**Table of crystals of three elements with their computed elastic constant C13, Debye temperature and volume per atom**

Each row is one of 13 crystals of three elements, and the columns give the elastic constant C13, Debye temperature and volume per atom. The numbers are calculated, using PBEsol as implemented in the unnamed code.

```
crystal,C13 (GPa),elastic Debye temperature (K),volume per atom (Å³)
Ga7Sb3As4 (R3m),29.8,285,25.17
BPO4 (I-4),43.6,690,10.65
SnPb6S7 (R-3m),46.4,238,25.41
Y3Zn2Cu (P4/mmm),51.6,287,21.20
MnAl2Si (P6_3/mmc),57.6,638,13.54
YGaPt2 (P6_3/mmc),97.7,249,18.25
Ti3Ta3Al2 (R32),123.2,317,16.57
GaInO3 (P6_3/mmc),133.4,499,11.55
LuGaO3 (P6_3cm),140.7,460,11.76
Ni5GeAs (P4/mmm),179.1,402,11.80
Mo2SiC (P-6m2),188.5,649,12.28
TaMoN2 (P6_3/mmc),200.9,699,10.23
HfMo3N4 (P-6m2),225.0,550,10.21
```

In general, a larger volume per atom comes with a lower Debye temperature in this table, with some exceptions. MnAl2Si and LuGaO3 go against the trend. MnAl2Si has the larger volume per atom of the two (13.54 Å³ versus 11.76 Å³), but its Debye temperature of 638 K is higher than the 460 K we get for LuGaO3. Mo2SiC and GaInO3 break the pattern too. Mo2SiC has the larger volume per atom of the two (12.28 Å³ against 11.55 Å³), but its Debye temperature of 649 K is higher than the 499 K of GaInO3. The Debye temperature spans from 238 K for SnPb6S7 up to 699 K for TaMoN2.